**Band gap, density and volume per atom of crystals that contain selenium**

Here we look at 13 crystals that contain selenium. For each one, the band gap, density and volume per atom were calculated with PBE, using SIESTA.

```json
[
  {"crystal": "CoPd3Te2SeS (P3m1)", "band gap (eV)": 0.000, "density (g/cm³)": 8.0, "volume per atom (Å³)": 19.311},
  {"crystal": "FeAgSeO (R3m)", "band gap (eV)": 0.000, "density (g/cm³)": 6.9, "volume per atom (Å³)": 15.581},
  {"crystal": "In3SbTe5Se (Cm)", "band gap (eV)": 0.000, "density (g/cm³)": 6.2, "volume per atom (Å³)": 31.848},
  {"crystal": "CaOsSeO2 (P4/mmm)", "band gap (eV)": 0.000, "density (g/cm³)": 6.7, "volume per atom (Å³)": 16.887},
  {"crystal": "MgCdCu4Si2Se8 (Pm)", "band gap (eV)": 0.495, "density (g/cm³)": 4.8, "volume per atom (Å³)": 23.097},
  {"crystal": "Cd3TeSeS (Imm2)", "band gap (eV)": 0.541, "density (g/cm³)": 5.2, "volume per atom (Å³)": 30.619},
  {"crystal": "HgAl2Se4 (spinel)", "band gap (eV)": 0.639, "density (g/cm³)": 5.7, "volume per atom (Å³)": 23.773},
  {"crystal": "MgCdSe2 (R-3m)", "band gap (eV)": 0.657, "density (g/cm³)": 5.4, "volume per atom (Å³)": 22.527},
  {"crystal": "Zn3Te2Se (P6_3mc)", "band gap (eV)": 0.812, "density (g/cm³)": 5.4, "volume per atom (Å³)": 27.391},
  {"crystal": "Al2CdSe4 (spinel)", "band gap (eV)": 1.355, "density (g/cm³)": 4.8, "volume per atom (Å³)": 23.675},
  {"crystal": "Zn4SeS3 (Pm)", "band gap (eV)": 1.927, "density (g/cm³)": 4.4, "volume per atom (Å³)": 20.803},
  {"crystal": "MgSe (NiAs type)", "band gap (eV)": 2.189, "density (g/cm³)": 4.0, "volume per atom (Å³)": 21.497},
  {"crystal": "Ge2SeSO6 (Pm)", "band gap (eV)": 2.321, "density (g/cm³)": 3.5, "volume per atom (Å³)": 16.550}
]
```

The band gap and the density tend to move in opposite directions in this table, although not without exception. Compare MgCdSe2 with MgCdCu4Si2Se8. Although MgCdSe2 has the larger band gap of the two (0.657 eV and 0.495 eV), its density of 5.4 g/cm³ is higher than the 4.8 g/cm³ of MgCdCu4Si2Se8. It is worth knowing that PBE usually overestimates volumes slightly, which leads to densities that are slightly too low.